Crystals of space group P3m1: calculated mean nearest-neighbour distance, maximum zone-centre phonon frequency without LO shift and density of states near the Fermi level

The table lists the mean nearest-neighbour distance, maximum zone-centre phonon frequency without LO shift and density of states near the Fermi level of 9 crystals of space group P3m1, calculated with r2SCAN in the unnamed plane-wave code.

| crystal | mean nearest-neighbour distance (Å) | max. phonon at Γ, no LO shift (cm⁻¹) | DOS within 0.2 eV of the Fermi level (states/eV per atom) |
|---|---|---|---|
| WMoSiB | 2.332 | 672.9 | 0.6 |
| InCu2Au | 2.605 | 218.7 | 0.3 |
| AlInSbN | 2.157 | 674.7 | 0.2 |
| VWCN | 2.128 | 726.2 | 0.2 |
| SiGe2Pb | 2.500 | 371.0 | 0.1 |
| TiMoC | 2.115 | 659.4 | 0.5 |
| TiAl2Cu | 2.668 | 331.9 | 0.7 |
| TaNbMo | 2.765 | 208.2 | 0.9 |
| In3AsPN | 2.384 | 497.8 | 0.1 |

The maximum zone-centre phonon frequency without LO shift ranges from 208.2 cm⁻¹ for TaNbMo to 726.2 cm⁻¹ for VWCN. Where the maximum zone-centre phonon frequency without LO shift is higher, the mean nearest-neighbour distance is usually smaller, although the relation is not strict. Compare AlInSbN and TiMoC: the maximum zone-centre phonon frequency without LO shift is higher for AlInSbN (674.7 cm⁻¹ as opposed to 659.4 cm⁻¹), yet the mean nearest-neighbour distance of AlInSbN is larger, at 2.157 Å against 2.115 Å. Splitting the table, the 3 crystals that contain nitrogen give a mean maximum zone-centre phonon frequency without LO shift of 632.9 cm⁻¹, while the others give 410.3 cm⁻¹.